The table below lists the elastic constant C44 and Young's modulus of 10 crystals of space group P4/nmm, all calculated at the PBEsol level with the unnamed code.

\begin{tabular}{lrr}
\hline
crystal & C44 (GPa) & Young's modulus (GPa) \\
\hline
HfSiS & 97.03 & 243 \\
ZrSiS & 88.75 & 233 \\
MnInGe & 52.46 & 128 \\
La2SbTe3 & 28.11 & 83 \\
NaMnP & 34.36 & 84 \\
ZrNbN2 & 85.42 & 381 \\
HfTiN2 & 138.19 & 429 \\
TiTaCu & 82.77 & 175 \\
LaRuC & 14.43 & 88 \\
ThAl2Au2 & 65.56 & 135 \\
\hline
\end{tabular}

Taken as a whole, the table shows the Young's modulus increasing with the elastic constant C44, albeit not in every case. Compare HfSiS with ZrNbN2. With 97.03 GPa against 85.42 GPa, HfSiS has a higher elastic constant C44, yet its Young's modulus of 243 GPa is lower than the 381 GPa of ZrNbN2. Of the crystals in the table, HfTiN2 has the highest Young's modulus, at 429 GPa, and La2SbTe3 the lowest, at 83 GPa.